**Results for crystals that contain molybdenum: density of states near the Fermi level and Fermi velocity**

We calculated the density of states near the Fermi level and Fermi velocity of 15 crystals that contain molybdenum. The calculations used WC and were run in GPAW 26.7.0. The structures used here were relaxed with PBEsol before these calculations were made. Unlike the other columns, the mean atomic mass was not calculated. It is taken from the formula.

| crystal | structure | mean atomic mass (u) | DOS within 0.2 eV of the Fermi level (states/eV per atom) | mean Fermi velocity (×10⁵ m/s) |
|---|---|---|---|---|
| W3Mo | Cmmm | 161.87 | 0.500 | 7.492 |
| TaW2Mo | P2/m | 161.15 | 0.376 | 7.744 |
| NbW2Mo | P4mm | 139.13 | 0.452 | 7.388 |
| WMoC | R3m | 97.27 | 0.497 | 5.744 |
| CoCu2Mo | P4mm | 70.49 | 0.722 | 3.209 |
| MoP | WC type | 63.46 | 0.390 | 6.202 |
| RuMoN2 | R-3m | 56.26 | 0.688 | 4.637 |
| NbMoN2 | P-3m1 | 54.22 | 0.388 | 6.047 |
| ZrMoN2 | R-3m | 53.80 | 0.540 | 4.755 |
| MnMoP2 | P-3m1 | 53.21 | 0.474 | 3.953 |
| VMoC | R3m | 52.97 | 0.791 | 3.544 |
| TiMoN | P3m1 | 52.61 | 0.404 | 4.897 |
| TiMoC | R3m | 51.94 | 0.748 | 2.587 |
| MoSiC | I4mm | 45.35 | 0.412 | 4.700 |
| VMoN2 | R-3m | 43.73 | 0.817 | 3.943 |

Of all crystals in the table, TaW2Mo has the highest Fermi velocity and TiMoC the lowest. In general, a higher density of states near the Fermi level goes with a lower Fermi velocity.

Compare W3Mo with TiMoN. The density of states near the Fermi level is 0.500 states/eV per atom for W3Mo and 0.404 states/eV per atom for TiMoN. The Fermi velocity is 7.492 ×10⁵ m/s for W3Mo and 4.897 ×10⁵ m/s for TiMoN, so it is higher for the crystal with the higher density of states near the Fermi level. The 4 crystals that contain tungsten have a mean Fermi velocity of 7.092 ×10⁵ m/s. The others have a mean of 4.407 ×10⁵ m/s.